## Density of states near the Fermi level and work function of films with (111) faces

VASP 6.6.1 calculations with optB88-vdW provided the density of states near the Fermi level and work function of the 6 films with (111) faces in the table. The crystal structures were relaxed beforehand with PBEsol, a different method from the one used for these values.

| crystal | crystal structure | film | DOS within 0.2 eV of the Fermi level (states/eV per atom) | work function (eV) |
|---|---|---|---|---|
| Nb(111) | bcc | 6.6 Å | 1.00 | 3.87 |
| NiSi2(111) | fluorite | 18.7 Å | 0.31 | 4.74 |
| CoSi2(111) | fluorite | 15.3 Å | 0.46 | 5.28 |
| NiW3(111) | Cu3Au type | 11.2 Å | 0.95 | 5.26 |
| Ru(111) | fcc | 6.5 Å | 0.96 | 5.35 |
| Fe2Ni3Pt3(111) | – | 8 Å, Pt at the surface | 0.86 | 5.63 |

The largest and smallest values of the work function are those of Fe2Ni3Pt3(111) (5.63 eV) and Nb(111) (3.87 eV). Among the crystals listed, the work function gives no clear indication of the density of states near the Fermi level.